For 7 crystals that contain silver we calculated the effective hole mass, effective electron mass, mean nearest-neighbour distance and minimum direct gap with PBE, running the unnamed code, and the results are summarised below.

```
crystal     structure  hole mass (mₑ)  electron mass (mₑ)  mean nearest-neighbour distance (Å)  minimum direct gap (eV)
Cd2AgCCl       P4/mmm             0.4                0.17                                2.450                      0.7
ZrAg2PbTe4       Cmm2             0.4                1.61                                2.839                      1.2
SrAg4PbO4          C2             1.4                0.74                                2.139                      2.0
TaNbAg2O6        P4/m             0.8                0.41                                2.116                      1.4
NbAg3Se4        P-43m             0.7                1.22                                2.548                      1.7
Na2AgBi3S6       C2/m             0.5                0.24                                2.824                      1.4
BaSrAg4O4          C2             0.8                1.00                                2.165                      1.6
```

On the whole, the effective hole mass is smaller where the mean nearest-neighbour distance is larger. The tendency does not hold for Na2AgBi3S6 against Cd2AgCCl: the mean nearest-neighbour distance is larger for Na2AgBi3S6 (2.824 Å against 2.450 Å), whereas its effective hole mass is larger (0.5 mₑ against 0.4 mₑ). Although their mean nearest-neighbour distances are close, at 2.139 Å for SrAg4PbO4 and 2.116 Å for TaNbAg2O6, the effective hole masses differ clearly: 1.4 mₑ against 0.8 mₑ.